The ionisation energy and electron affinity of films that contain copper as calculated

Using CP2K with PBE+D3, the ionisation energy and electron affinity were calculated for 7 films that contain copper, and the table below presents them side by side. Before these calculations, the crystal structures had been relaxed with a different method, namely PBE.

| crystal | crystal structure | film | ionisation energy (eV) | electron affinity (eV) |
|---|---|---|---|---|
| LiCuO(110) | I4/mmm | 12.0 Å | 3.9 | 2.41 |
| CuBiSeO(100) | P4/nmm | 4.0 Å | 4.0 | 3.58 |
| CuBiTeSe(010) | Pmc2_1 | 4.4 Å | 4.6 | 3.80 |
| CuSbS2(010) | Pnma | 3.8 Å | 4.9 | 4.17 |
| InCuSe2(110) | I-42d | 6.2 Å | 5.1 | 4.28 |
| InCuO2(11-20) | R-3m | 6.7 Å | 4.7 | 4.57 |
| CuAgAs2S2(100) | Pmn2_1 | 3.9 Å | 5.2 | 4.80 |

The ionisation energy ranges from 3.9 eV for LiCuO(110) up to 5.2 eV for CuAgAs2S2(100), so these two crystals mark the lowest and the highest ionisation energy in the table. The table suggests that the electron affinity follows the ionisation energy in the same direction, so that a higher ionisation energy generally goes along with a larger electron affinity.

Compare CuSbS2(010) with InCuO2(11-20): CuSbS2(010) has the higher ionisation energy, 4.9 eV against 4.7 eV, while its electron affinity of 4.17 eV is smaller than the 4.57 eV of InCuO2(11-20). Among the crystals in the table, 3 contain oxygen. Their mean ionisation energy is 4.2 eV, whereas the mean for the others is 5.0 eV.